# Minimum direct gaps of crystals that contain phosphorus

Below are the minimum direct gaps of 8 crystals that contain phosphorus. The values are results of AM05 calculations carried out with VASP. The geometries were taken from earlier relaxations with r2SCAN. The mean atomic mass depends only on the formula and is therefore not a calculated result.

\begin{tabular}{lrrr}
\hline
crystal & structure & mean atomic mass (u) & minimum direct gap (eV) \\
\hline
LuPO4 & I4\_1/amd & 45.0 & 6.12 \\
B6PN5 & Cm & 13.8 & 2.01 \\
YPO4 & I4\_1/amd & 30.6 & 6.12 \\
GaIn5P6 & P3m1 & 69.1 & 0.46 \\
Au3PS3 & R3c & 102.6 & 1.84 \\
AlB3PN3 & Cm & 16.6 & 0.97 \\
B5SbAs3P & R3m & 43.2 & 1.54 \\
Cu3PS3 & R3c & 45.4 & 1.63 \\
\hline
\end{tabular}

The values show no clear connection between mean atomic mass and minimum direct gap. LuPO4 and Cu3PS3 have nearly the same mean atomic mass (45.0 u and 45.4 u) but clearly different minimum direct gaps (6.12 eV and 1.63 eV).